### Computed density of states near the Fermi level and work function for films with (0001) faces

Calculated with PBE in VASP 6.6.1, the density of states near the Fermi level and work function of 12 films with (0001) faces are summarized in the following table.

```
crystal       crystal structure                     film  DOS within 0.2 eV of the Fermi level (states/eV per atom)  work function (eV)
NiRu(0001)                    –   9 Å, Ni at the surface                                                      1.528                4.78
Ru(0001)                    hcp                    4.3 Å                                                      1.397                5.00
Fe3Ni2(0001)               R-3m                    8.2 Å                                                      1.351                3.79
FeCo2(0001)           CdI2 type                   12.3 Å                                                      1.268                4.95
Cs(0001)                    hcp                   17.6 Å                                                      1.260                2.07
Fe2Ni(0001)               P-3m1                    7.4 Å                                                      1.252                3.94
Nb2Mn(0001)                   –  11 Å, Nb at the surface                                                      1.036                3.44
Cu2Rh(0001)                   –  13 Å, Rh at the surface                                                      0.951                5.44
Re(0001)               P6_3/mmc                    4.5 Å                                                      0.929                4.74
Fe3Co2(0001)               R-3m                   12.3 Å                                                      0.813                4.38
GaMoSi(0001)             P3_212                   13.2 Å                                                      0.652                4.11
Al(0001)               P6_3/mmc                   11.7 Å                                                      0.439                4.12
```

- The work function ranges from 2.07 eV for Cs(0001) to 5.44 eV for Cu2Rh(0001).
- Comparing the density of states near the Fermi level with the work function across the table reveals no clear trend.
- For FeCo2(0001) and Cs(0001), the density of states near the Fermi level is nearly identical (1.268 states/eV per atom, 1.260 states/eV per atom), while the work function differs clearly (4.95 eV, 2.07 eV).